### Values of surface energy and mean nearest-neighbour distance in a set of films with (100) faces that contain phosphorus

All entries in the table come from SevenNet-0 calculations in SevenNet 0.13.0 and give the surface energy and mean nearest-neighbour distance of 11 films with (100) faces that contain phosphorus.

| crystal | crystal structure | film | surface energy (J/m²) | mean nearest-neighbour distance (Å) |
|---|---|---|---|---|
| In3SbAsP(100) | Imm2 | 4.4 Å | 0.33 | 2.62 |
| In5As2P3(100) | I-4m2 | 6.3 Å | 0.47 | 2.58 |
| In5AsP4(100) | Imm2 | 6.4 Å | 0.50 | 2.56 |
| GdPd2P2(100) | I4/mmm | 8.2 Å | 0.78 | 2.46 |
| Mo2AsP(100) | Pmn2_1 | 8.2 Å | 1.29 | 2.42 |
| Ga5As4P(100) | Imm2 | 4.0 Å | 0.45 | 2.40 |
| Ga5SbP4(100) | I-4m2 | 5.9 Å | 0.61 | 2.38 |
| Al5AsP4(100) | I-4 | 13.1 Å | 1.38 | 2.37 |
| GaAlP2(100) | P-4m2 | 17.5 Å | 0.77 | 2.36 |
| Al4GaP5(100) | I-4 | 8.7 Å | 1.32 | 2.34 |
| LiFeP(100) | P4/nmm | 5.5 Å | 1.24 | 2.31 |

Of all entries, Al5AsP4(100) has the highest surface energy, at 1.38 J/m², and In3SbAsP(100) the lowest surface energy, at 0.33 J/m². A larger mean nearest-neighbour distance mostly goes with a lower surface energy, though not in every case. The trend does not hold for Mo2AsP(100) and GaAlP2(100), among others: Mo2AsP(100) has the larger mean nearest-neighbour distance of the two (2.42 Å against 2.36 Å) but a higher surface energy (1.29 J/m² against 0.77 J/m²). Ga5SbP4(100) and Al5AsP4(100) nearly match in mean nearest-neighbour distance (2.38 Å, 2.37 Å) but not in surface energy (0.61 J/m², 1.38 J/m²). A mean surface energy of 0.43 J/m² holds for the 3 crystals that contain indium, compared with 0.98 J/m² for the remaining ones.